**Computed density and density of states near the Fermi level in crystals that contain titanium**

I ran MS-PBEl calculations in VASP for 11 crystals that contain titanium, and the table gives the resulting density and density of states near the Fermi level.

```
crystal	density (g/cm³)	DOS within 0.2 eV of the Fermi level (states/eV per atom)
TiWSiC3 (P3m1)	6.71	0.37
Ti2WSi2 (P4/mbm)	7.56	0.39
ZrTiCN (R3m)	6.08	0.29
TiN (P6_3/mmc)	4.55	0.49
HfTiCN (R3m)	9.54	0.29
Ti2AlC (P6_3/mmc)	3.99	0.34
Ti2VSi2 (P4/mbm)	4.62	0.51
Ti2TaSi2 (P4/mbm)	7.23	0.44
TiTaAl6 (P4/mmm)	5.11	0.27
Ti3N2 (R-3m)	5.06	0.38
Ti2GeC (P6_3/mmc)	5.62	0.39
```

Of all the crystals in the table, HfTiCN came out with the highest density, 9.54 g/cm³, while Ti2AlC came out with the lowest density, 3.99 g/cm³. I could not see any clear link between the density and the density of states near the Fermi level in these results.